### Formation energy and band gap for a set of crystals that contain zinc

The table below lists the formation energy and band gap of 7 crystals that contain zinc, calculated with PBEsol in GPAW.

```
crystal    structure  formation energy (eV/atom)  band gap (eV)
Mg6ZnO7         C2/m                       −2.57            3.7
MgZn2O3        I-4m2                       −1.85            1.4
Zn4Te2SeS      P-42m                       −0.53            0.9
Zn6TeS5         P3m1                       −0.71            0.2
NaZn2         P6/mmm                        0.10            0.0
ScZnTlC2       P-4m2                        0.70            0.0
ZnGeTe2       I4/mcm                        0.12            0.0
```

The band gap and the formation energy tend to move in opposite directions: crystals with a larger band gap mostly show a lower formation energy. Zn4Te2SeS departs from this tendency: its band gap is larger than that of Zn6TeS5 (0.9 eV against 0.2 eV), yet its formation energy is higher (−0.53 eV/atom against −0.71 eV/atom).